Calculated volume per atom and density of crystals that contain phosphorus

For 14 crystals that contain phosphorus I calculated the volume per atom and density with CHGNet 0.3.0, running the calculations in the chgnet package. The table lists the results. The mean atomic mass follows from the chemical formula alone, so it is not a computed result.

\begin{tabular}{lrrr}
\hline
crystal & volume per atom (Å³) & density (g/cm³) & mean atomic mass (u) \\
\hline
Al3GaP4 (P-43m) & 20.9 & 2.72 & 34.3 \\
AlB3P4 (P-43m) & 13.7 & 2.77 & 22.9 \\
Al3AsP2 (Imm2) & 21.6 & 2.79 & 36.3 \\
LiFeP2O7 (P2\_1) & 12.3 & 2.91 & 21.5 \\
Al4As3P (Pmm2) & 22.7 & 3.32 & 45.5 \\
Al2GaInP4 (P-42m) & 21.9 & 3.44 & 45.3 \\
AlGa3P4 (Pmm2) & 20.8 & 3.59 & 45.0 \\
B2AsP (Pm) & 12.8 & 4.13 & 31.9 \\
Zn2GeSnP4 (I-4) & 22.0 & 4.21 & 55.7 \\
AlIn3As3P (P3m1) & 27.0 & 4.82 & 78.4 \\
VP (NiAs type) & 13.3 & 5.13 & 41.0 \\
CaCo2P2 (I4/mmm) & 14.0 & 5.22 & 44.0 \\
ZrP2 (P6/mmm) & 16.0 & 5.31 & 51.1 \\
LaCuPO (P4/nmm) & 17.1 & 6.06 & 62.4 \\
\hline
\end{tabular}

Most crystals with a higher mean atomic mass also come out with a larger volume per atom. This does not hold for ZrP2 and Al3AsP2: ZrP2 has the higher mean atomic mass of the two, 51.1 u against 36.3 u, and still the smaller volume per atom, 16.0 Å³ against 21.6 Å³. The mean volume per atom comes to 21.2 Å³ over the 7 crystals that contain aluminium, and to 15.4 Å³ over all others.